## Table of ionisation energy and electron affinity for films with (010) faces

The values in the following table are the ionisation energy and electron affinity of 9 films with (010) faces. I obtained them from PBE calculations carried out in VASP. Before these calculations I relaxed the crystal structures with a different method, PBEsol.

```
crystal          crystal structure                              film  ionisation energy (eV)  electron affinity (eV)
AlIn2SbP2(010)                Imm2                            10.6 Å                   4.606                    4.21
ZnCdSe2(010)                    Cm                             6.2 Å                   5.779                    3.81
ScAlN2(010)                   C2/m                             4.5 Å                   3.774                    3.39
Al5InAs6(010)                   Cm                            12.2 Å                   5.259                    4.28
Si2Ge2H(010)                     –  13 Å, H-capped, H at the surface                   4.381                    3.89
ScGe2SbTe5(010)                 Cm                             5.9 Å                   4.584                    3.60
GeSnTeSe(010)                   Cm                             4.2 Å                   4.494                    3.84
Nb2AsP(010)                   Imm2                             3.4 Å                   4.845                    4.79
SiGe(010)                       Cm                   3.9 Å, H-capped                   4.988                    2.96
```

No crystal here exceeds the electron affinity of Nb2AsP(010), which is 4.79 eV, and none falls below that of SiGe(010), which is 2.96 eV. Sorting the crystals by electron affinity brings no clear order into their ionisation energy. A near match in electron affinity (3.81 eV for ZnCdSe2(010), 3.84 eV for GeSnTeSe(010)) does not bring a match in ionisation energy, which is 5.779 eV and 4.494 eV respectively.